# Calculated degree of spin polarisation near the Fermi level, density of states near the Fermi level and maximum atomic spin moment of crystals of four elements

Each row gives the degree of spin polarisation near the Fermi level, density of states near the Fermi level and maximum atomic spin moment of one of 21 crystals of four elements, as calculated with LDA in SIESTA. Before these calculations, each structure was relaxed with r2SCAN.

```json
[
  {"crystal": "Sr2HfCrO6", "structure": "Fm-3m", "degree of spin polarisation (%)": 100.00, "DOS within 0.2 eV of the Fermi level (states/eV per atom)": 0.385, "max. spin moment of an atom (μB)": 1.831},
  {"crystal": "Ca2TaFeO6", "structure": "P4/mmm", "degree of spin polarisation (%)": 49.33, "DOS within 0.2 eV of the Fermi level (states/eV per atom)": 0.279, "max. spin moment of an atom (μB)": 2.927},
  {"crystal": "FeRuBi2O6", "structure": "C2/m", "degree of spin polarisation (%)": 36.48, "DOS within 0.2 eV of the Fermi level (states/eV per atom)": 0.711, "max. spin moment of an atom (μB)": 3.189},
  {"crystal": "Sr2CoWO6", "structure": "I4/m", "degree of spin polarisation (%)": 97.54, "DOS within 0.2 eV of the Fermi level (states/eV per atom)": 0.485, "max. spin moment of an atom (μB)": 2.518},
  {"crystal": "Hf2Cr3CN4", "structure": "R-3m", "degree of spin polarisation (%)": 50.52, "DOS within 0.2 eV of the Fermi level (states/eV per atom)": 0.607, "max. spin moment of an atom (μB)": 2.534},
  {"crystal": "Sr2CrGeO6", "structure": "Fm-3m", "degree of spin polarisation (%)": 100.00, "DOS within 0.2 eV of the Fermi level (states/eV per atom)": 0.370, "max. spin moment of an atom (μB)": 1.879},
  {"crystal": "Ba2TiVO6", "structure": "P4/mmm", "degree of spin polarisation (%)": 36.12, "DOS within 0.2 eV of the Fermi level (states/eV per atom)": 0.264, "max. spin moment of an atom (μB)": 0.550},
  {"crystal": "Sr2MnMoO6", "structure": "Fm-3m", "degree of spin polarisation (%)": 9.61, "DOS within 0.2 eV of the Fermi level (states/eV per atom)": 0.328, "max. spin moment of an atom (μB)": 3.338},
  {"crystal": "HfNb2CrC4", "structure": "R3m", "degree of spin polarisation (%)": 21.21, "DOS within 0.2 eV of the Fermi level (states/eV per atom)": 0.461, "max. spin moment of an atom (μB)": 1.592},
  {"crystal": "TiCoCu2Se4", "structure": "I-42m", "degree of spin polarisation (%)": 90.18, "DOS within 0.2 eV of the Fermi level (states/eV per atom)": 0.691, "max. spin moment of an atom (μB)": 2.076},
  {"crystal": "Ba2TaFeO6", "structure": "P4/mmm", "degree of spin polarisation (%)": 49.99, "DOS within 0.2 eV of the Fermi level (states/eV per atom)": 0.245, "max. spin moment of an atom (μB)": 3.333},
  {"crystal": "In2CuSnO6", "structure": "P-6m2", "degree of spin polarisation (%)": 56.27, "DOS within 0.2 eV of the Fermi level (states/eV per atom)": 0.249, "max. spin moment of an atom (μB)": 0.560},
  {"crystal": "TaFePb2O6", "structure": "P4/mmm", "degree of spin polarisation (%)": 48.79, "DOS within 0.2 eV of the Fermi level (states/eV per atom)": 0.312, "max. spin moment of an atom (μB)": 3.193},
  {"crystal": "TaV2MoO6", "structure": "R3", "degree of spin polarisation (%)": 71.85, "DOS within 0.2 eV of the Fermi level (states/eV per atom)": 0.538, "max. spin moment of an atom (μB)": 1.460},
  {"crystal": "Ca2TiVO6", "structure": "P4/mmm", "degree of spin polarisation (%)": 26.05, "DOS within 0.2 eV of the Fermi level (states/eV per atom)": 0.262, "max. spin moment of an atom (μB)": 0.364},
  {"crystal": "Sr2CrMoO6", "structure": "Fm-3m", "degree of spin polarisation (%)": 95.50, "DOS within 0.2 eV of the Fermi level (states/eV per atom)": 0.173, "max. spin moment of an atom (μB)": 2.184},
  {"crystal": "HfFe2PbO6", "structure": "R32", "degree of spin polarisation (%)": 42.93, "DOS within 0.2 eV of the Fermi level (states/eV per atom)": 0.625, "max. spin moment of an atom (μB)": 3.100},
  {"crystal": "Sr2CrPbO6", "structure": "Fm-3m", "degree of spin polarisation (%)": 98.51, "DOS within 0.2 eV of the Fermi level (states/eV per atom)": 0.525, "max. spin moment of an atom (μB)": 1.799},
  {"crystal": "Ba2NbFeO6", "structure": "P4/mmm", "degree of spin polarisation (%)": 42.85, "DOS within 0.2 eV of the Fermi level (states/eV per atom)": 0.262, "max. spin moment of an atom (μB)": 3.319},
  {"crystal": "HfCoCu2Se4", "structure": "I-42m", "degree of spin polarisation (%)": 97.39, "DOS within 0.2 eV of the Fermi level (states/eV per atom)": 0.584, "max. spin moment of an atom (μB)": 2.105},
  {"crystal": "BaHfFe2O6", "structure": "R32", "degree of spin polarisation (%)": 47.18, "DOS within 0.2 eV of the Fermi level (states/eV per atom)": 0.538, "max. spin moment of an atom (μB)": 3.179}
]
```

Sorting by degree of spin polarisation near the Fermi level gives no recognisable order in maximum atomic spin moment. FeRuBi2O6 and Ba2TiVO6 have nearly the same degree of spin polarisation near the Fermi level (36.48 % and 36.12 %) but clearly different maximum atomic spin moment (3.189 μB and 0.550 μB). Averaged over the 3 crystals that contain cobalt, the degree of spin polarisation near the Fermi level is 95.04 %. For the remaining crystals it is 54.62 %.